**Crystals that contain fluorine: calculated density and volume per atom**

The following table summarizes the density and volume per atom of 13 crystals that contain fluorine, as calculated with VASP at the PBE+D3(BJ) level. The mean atomic mass was obtained from the formula and not from the calculations.

| crystal | structure | density (g/cm³) | volume per atom (Å³) | mean atomic mass (u) |
|---|---|---|---|---|
| BeHF | R3m | 2.0 | 7.87 | 9.67 |
| LiF | rock salt | 2.7 | 7.94 | 12.97 |
| OF3 | Im-3m | 2.6 | 11.53 | 18.25 |
| KMgF3 | cubic perovskite | 3.1 | 12.86 | 24.08 |
| CaF2 | fluorite | 3.2 | 13.66 | 26.02 |
| HClF2 | P4mm | 2.0 | 15.50 | 18.61 |
| GaF | CsCl type | 4.4 | 16.59 | 44.36 |
| ScF3 | ReO3 type | 2.5 | 16.66 | 25.49 |
| GeF4 | I-43m | 3.0 | 16.67 | 29.72 |
| TaF3 | ReO3 type | 5.7 | 17.34 | 59.49 |
| Na2F | P-1 | 1.9 | 18.85 | 21.66 |
| BaF2 | fluorite | 4.8 | 20.24 | 58.44 |
| La2Bi2S4OF | P-4m2 | 6.6 | 21.55 | 85.90 |

The highest density in the table is found for La2Bi2S4OF (6.6 g/cm³), and the lowest for Na2F (1.9 g/cm³). On the whole, crystals with a higher density are found to have a higher mean atomic mass.

Contrary to this tendency, LiF has a higher density than Na2F (2.7 g/cm³ against 1.9 g/cm³), while its mean atomic mass is lower (12.97 u against 21.66 u). The smaller density of Na2F relative to LiF is caused by the volume per atom alone: 18.85 Å³ for Na2F against 7.94 Å³ for LiF. This more than offsets the heavier atoms of Na2F, given that the density is obtained by dividing the mean atomic mass by the volume per atom.